For 11 crystals of three elements, shear modulus, elastic constant C33 and formation energy were calculated with PBE in SIESTA, and the table gives the results.

| crystal | shear modulus (GPa) | C33 (GPa) | formation energy (eV/atom) |
|---|---|---|---|
| HgRu2Si (P4/mmm) | 82.6 | 259.47 | -0.2199 |
| ScGaO3 (R32) | 77.6 | 261.22 | -2.7490 |
| Ti2PI (P-6m2) | 51.5 | 170.31 | -0.6882 |
| CuPbO2 (P4/mmm) | 48.0 | 131.34 | -0.7501 |
| Cu2GeO4 (I-42m) | 34.0 | 65.70 | -0.8065 |
| Sr4As2O (I4/mmm) | 33.8 | 90.53 | -1.7580 |
| LiScF4 (R-3m) | 33.5 | 81.12 | -3.7523 |
| CdHgS2 (P4/mmm) | 29.5 | 115.11 | -0.3699 |
| ScAgF4 (R-3m) | 25.2 | 107.52 | -3.1299 |
| K2AlF5 (P4/mmm) | 18.0 | 110.20 | -3.3494 |
| Tl3Br2Cl (P-6m2) | 5.7 | 32.55 | -1.0482 |

The elastic constant C33 is highest for ScGaO3 and lowest for Tl3Br2Cl. Crystals with a higher elastic constant C33 mostly have a higher shear modulus as well. K2AlF5 and Cu2GeO4 go against this tendency. The elastic constant C33 of K2AlF5 is 110.20 GPa and that of Cu2GeO4 is 65.70 GPa, but the shear modulus of K2AlF5, 18.0 GPa, is lower than that of Cu2GeO4, 34.0 GPa.